Below are 10 crystals of space group Pmc2_1 with their volume per atom and density. The values come from PBE+D3(BJ) calculations in GPAW. The mean atomic mass needs no calculation beyond the formula itself.

```
crystal,volume per atom (Å³),mean atomic mass (u),density (g/cm³)
WMoTeSe3,20.9,107,8.54
Sb2SeSI2,29.8,101,5.65
W2TeS3,19.2,99,8.54
W2SeS3,18.0,90,8.34
Sn2SeS3,23.3,69,4.89
Mo2SeS3,17.9,61,5.68
TeO2,15.4,53,5.75
SeO2,14.7,37,4.17
LiHS,14.9,13,1.49
LiHO,7.7,8,1.71
```

The volume per atom ranges from 7.7 Å³ for LiHO to 29.8 Å³ for Sb2SeSI2. There is a general tendency for the volume per atom to increase with the mean atomic mass.

The tendency does not hold for W2TeS3 and Sn2SeS3. Although W2TeS3 has the higher mean atomic mass of the two (99 u, 69 u), its volume per atom of 19.2 Å³ is smaller than the 23.3 Å³ of Sn2SeS3. Averaged over the 3 crystals that contain oxygen, the volume per atom is 12.6 Å³, against 20.6 Å³ for the rest.